Calculated effective electron mass and formation energy of crystals of space group Amm2 that contain fluorine

Listed: effective electron mass and formation energy of 8 crystals of space group Amm2 that contain fluorine. All values were calculated with PBEsol in Quantum ESPRESSO.

| crystal | electron mass (mₑ) | formation energy (eV/atom) |
|---|---|---|
| NaLiB2F8 | 0.67 | -2.948 |
| NaLiMg2F6 | 0.57 | -3.216 |
| Mg3CdH6F2 | 0.51 | -0.869 |
| Mg3CdH5F3 | 0.48 | -1.282 |
| NbTlF8 | 0.48 | -2.571 |
| Mg4H7F | 0.45 | -0.624 |
| MgCdH3F | 0.39 | -0.717 |
| MgZnH3F | 0.37 | -0.745 |

The formation energy ranges from -3.216 eV/atom for NaLiMg2F6 to -0.624 eV/atom for Mg4H7F. As a rule, the formation energy falls as the effective electron mass rises in this table. Against the tendency, the formation energy of Mg4H7F is higher than that of MgZnH3F (-0.624 eV/atom against -0.745 eV/atom), although Mg4H7F has the larger effective electron mass (0.45 mₑ against 0.37 mₑ). A mean formation energy of -0.847 eV/atom is found for the 5 crystals that contain hydrogen, against -2.912 eV/atom for the rest.